Numerical results for crystals of space group Pmn2_1: effective hole mass, minimum direct gap, volume per atom and effective electron mass

Calculations with PBEsol in VASP gave the effective hole mass, minimum direct gap, volume per atom and effective electron mass of 6 crystals of space group Pmn2_1, which the table reports.

| crystal | hole mass (mₑ) | minimum direct gap (eV) | volume per atom (Å³) | electron mass (mₑ) |
|---|---|---|---|---|
| ScBN2 | 0.45 | 0.72 | 8.647 | 0.7 |
| InBN2 | 0.56 | 1.11 | 9.790 | 0.3 |
| Li3BiO4 | 1.06 | 1.35 | 11.909 | 0.5 |
| RbNaLi2O2 | 1.80 | 1.64 | 15.703 | 0.5 |
| BaSrO4 | 2.25 | 2.83 | 18.967 | 1.1 |
| BaCaH4 | 1.11 | 2.90 | 14.635 | 1.1 |

Every crystal holds the same place in the order of effective hole masses as in the order of volumes per atom. A mean volume per atom of 15.526 Å³ is found for the 3 crystals that contain oxygen, compared with 11.024 Å³ for the rest.